**Sheets that contain selenium: electron affinity and band gap**

Listed below are 9 sheets that contain selenium with their electron affinity and band gap. The values were calculated in SIESTA at the optB88-vdW level. The calculations used structures previously relaxed with r2SCAN+D3(BJ).

| crystal | form | electron affinity (eV) | band gap (eV) |
|---|---|---|---|
| MoSe2 | 3 layers | 4.17 | 1.067 |
| ZrHf3Se8 | single layer | 5.23 | 0.689 |
| BiSbTe2Se | single layer | 4.54 | 0.802 |
| WMoSe3S | 2 layers | 4.29 | 1.258 |
| Nb2SeS3Br4 | single layer | 4.31 | 1.451 |
| AlSe | single layer | 3.43 | 1.793 |
| Mo2SeS3 | 2 layers | 4.18 | 1.020 |
| HfSeS | single layer | 5.22 | 0.922 |
| Bi2Se3 | 2 layers | 4.43 | 1.028 |

The calculated band gap was largest for AlSe (1.793 eV) and smallest for ZrHf3Se8 (0.689 eV). In most cases, a larger band gap went with a smaller electron affinity. The tendency did not hold for Nb2SeS3Br4 and MoSe2. Nb2SeS3Br4 had a band gap of 1.451 eV and an electron affinity of 4.31 eV, while MoSe2 had 1.067 eV and 4.17 eV, so the larger band gap came with the larger electron affinity.